The formation energy and elastic constant C12 of crystals of space group R-3c

Here we compare 14 crystals of space group R-3c. For each, the table gives the formation energy and elastic constant C12. These were calculated with MACE-MPA-0, using MACE.

```
crystal	formation energy (eV/atom)	C12 (GPa)
CdGeO3	-1.48	152.8
TaCu5	0.16	154.7
HgGeO3	-1.07	131.3
In2O3	-1.72	131.2
ZnSiO3	-2.05	114.8
ScInO3	-2.57	178.3
LiZn3SbO6	-1.54	109.4
ScBO3	-3.18	126.6
CuBiO3	-0.92	87.9
MgOsO3	-1.60	230.7
NbCuO3	-1.95	173.6
Ga2O3	-1.99	161.1
AlBO3	-2.87	150.6
Sc2O3	-3.67	133.4
```

The elastic constant C12 and the formation energy show no clear relation in this table.